Properties of crystals that contain nitrogen: density, volume per atom and formation energy

In the following table, 15 crystals that contain nitrogen are compared by their density, volume per atom and formation energy, as calculated with r2SCAN+rVV10 in VASP 6.6.1. The mean atomic mass is not a calculated result but follows directly from the chemical formula.

```
crystal       structure  density (g/cm³)  volume per atom (Å³)  mean atomic mass (u)  formation energy (eV/atom)
InN         zinc blende            6.880                  15.5                    64                       -0.17
Al2PN             P-4m2            2.795                  14.7                    25                       -0.91
Al6AsN5             R32            2.990                  14.2                    26                       -0.86
B3P2N              Cmcm            2.219                  13.5                    18                       -0.37
CuAgGe4N6          Amm2            6.106                  12.4                    45                        0.79
Si3GeSn2N8           Pm            4.877                  12.3                    36                       -0.52
AlP2N3            P-3m1            2.998                  12.1                    22                       -0.06
WMo3N2             C2/m           11.494                  12.0                    83                       -0.34
ZrHfN2           P4/mmm           10.550                  11.7                    74                       -2.07
AlBN2              Pmma            2.360                  11.6                    16                       -1.00
InB2N3             Fmm2            4.573                  10.8                    30                       -0.72
TaN             WC type           15.025                  10.8                    97                       -1.43
InB2PN2           I-4m2            5.031                  10.8                    33                       -0.13
AlB2N3             C2/m            2.439                  10.3                    15                       -1.12
GaB2PN2           I-4m2            4.334                   9.6                    25                       -0.45
```

Values of the density extend from 15.025 g/cm³ in the case of TaN to 2.219 g/cm³ in the case of B3P2N. Crystals with a higher density generally have a higher mean atomic mass as well.

The tendency does not hold for AlB2N3 and B3P2N: AlB2N3 has the higher density of the two, 2.439 g/cm³ against 2.219 g/cm³, but its mean atomic mass, 15 u, is lower than that of B3P2N, 18 u. Volume per atom explains why B3P2N is less dense than AlB2N3 even with heavier atoms. The values are 13.5 Å³ for B3P2N and 10.3 Å³ for AlB2N3. Separating the 5 crystals that contain aluminium from the rest gives mean density values of 2.716 g/cm³ and 7.109 g/cm³ respectively.